### Elastic constant C12 and Young's modulus computed for a set of crystals of space group R3

The elastic constant C12 and Young's modulus given here for 13 crystals of space group R3 are results of SevenNet-0+D3(BJ) calculations run in SevenNet 0.13.0.

```
crystal     C12 (GPa)  Young's modulus (GPa)
Sc2I3Br3         8.99                   16.2
Sc2Br3F3        31.77                   25.5
NaLiTa2O6       52.94                  176.0
Al2GaInS6       77.51                   90.0
Al2GaInSe6      78.07                   53.6
LiTa2AuO6       80.68                   75.2
Zn2HgO3         89.38                   68.7
MgCdSn2O6      129.71                  144.2
Sc3BiO6        131.35                  157.5
Mg2ZrSiO6      138.91                  210.5
Mg2TiSiO6      145.77                  227.3
Mg2HfSiO6      145.90                  220.5
Y2AlGaO6       154.57                  200.3
```

The elastic constant C12 and the Young's modulus tend to rise together across the table. The tendency does not hold for Zn2HgO3 and NaLiTa2O6. Although Zn2HgO3 has a higher elastic constant C12, 89.38 GPa against 52.94 GPa, its Young's modulus of 68.7 GPa is lower than the 176.0 GPa of NaLiTa2O6.